For each of 9 films that contain titanium, the density of states near the Fermi level and work function were calculated with LDA using CP2K and are given in the table below. Structures: relaxed in advance with PBEsol, not with the method used for these values.

| crystal | crystal structure | film | DOS within 0.2 eV of the Fermi level (states/eV per atom) | work function (eV) |
|---|---|---|---|---|
| TiNiS2(010) | Imm2 | 16.9 Å | 0.51 | 4.90 |
| Ti2HgSn(110) | Pmmm | 9.7 Å | 1.03 | 4.50 |
| TiGa3(100) | I4/mmm | 5.6 Å | 0.83 | 4.50 |
| TiVGe4(110) | F222 | 6.4 Å | 0.61 | 4.46 |
| TiNiSi4(11-20) | R-3m | 3.6 Å | 0.49 | 4.43 |
| TiAl2(100) | Cmmm | 9.8 Å | 0.67 | 4.31 |
| ZrTiSi4(110) | F222 | 8.5 Å | 0.62 | 4.21 |
| TiMoSi2(010) | P-6m2 | 7.3 Å | 0.80 | 4.04 |
| TiGe2(100) | Fddd | 5.0 Å | 0.71 | 4.02 |

For these crystals, the work function is not a useful indicator of the density of states near the Fermi level. The density of states near the Fermi level is highest for Ti2HgSn(110), at 1.03 states/eV per atom, and lowest for TiNiSi4(11-20), at 0.49 states/eV per atom.